What follows is a table of 9 crystals that contain sulfur. For each, the effective electron mass and minimum direct gap come from calculations with TASK, carried out in GPAW. These calculations start from structures that had already been relaxed, using rev-vdW-DF2 rather than the method applied here.

| crystal | electron mass (mₑ) | minimum direct gap (eV) |
|---|---|---|
| MgSnS2 (P4mm) | 0.299 | 1.979 |
| Sn2SbS2Br3 (Cmc2_1) | 0.425 | 1.734 |
| Ge2SeS (P2_1/m) | 0.273 | 1.656 |
| Ge2SeS (Pmn2_1) | 0.279 | 1.645 |
| Ge2SbS2I3 (Cmcm) | 0.260 | 1.419 |
| Pb2SeS (P4/nmm) | 0.197 | 1.311 |
| Ge4TeSe2S (Pm) | 0.304 | 1.203 |
| Pb4TeSeS2 (Pmm2) | 0.752 | 1.024 |
| Sn4TeSeS2 (Pmm2) | 0.225 | 0.929 |

The effective electron mass ranges from 0.197 mₑ for Pb2SeS up to 0.752 mₑ for Pb4TeSeS2. In this table, the minimum direct gap and the effective electron mass show no clear relation to each other.